Point defects in crystals that contain nitrogen and their maximum atomic spin moment and gap between filled and empty levels

Listed here are 7 point defects in crystals that contain nitrogen with their maximum atomic spin moment and gap between filled and empty levels, each obtained from a PBE+D3 calculation in SIESTA. As input, the calculations used structures previously relaxed with PBEsol.

```
crystal     crystal structure                                      defect  max. spin moment of an atom (μB)  gap between filled and empty levels (eV)
GaIn7N8                  P3m1  In vacancy (site 5 of 7), cell of 47 atoms                               0.7                                      0.00
La2Si3N4O3            P-42_1m                                     8.33% B                               0.2                                      0.19
AlN                  wurtzite                                     4.17% C                               0.5                                      0.40
Al2Ga3InN6                 Cm  Al vacancy (site 2 of 2), cell of 35 atoms                               0.7                                      0.04
GaAl3N4                 P-43m                Al vacancy, cell of 31 atoms                               0.6                                      0.53
Si3N4                  P6_3/m                Si vacancy, cell of 27 atoms                               0.9                                      0.00
Ge3Sn3N8                   Pm  Ge vacancy (site 2 of 3), cell of 27 atoms                               1.0                                      0.00
```

The largest maximum atomic spin moment in the table belongs to the Ge vacancy in Ge3Sn3N8, at 1.0 μB, and the smallest to La2Si3N4O3 with 8.33% B, at 0.2 μB. Where the maximum atomic spin moment is larger, the gap between filled and empty levels is usually smaller. The trend does not hold for the Al vacancy in GaAl3N4 and La2Si3N4O3 with 8.33% B. Although the Al vacancy in GaAl3N4 has the larger maximum atomic spin moment (0.6 μB against 0.2 μB), its gap between filled and empty levels is larger: 0.53 eV against 0.19 eV.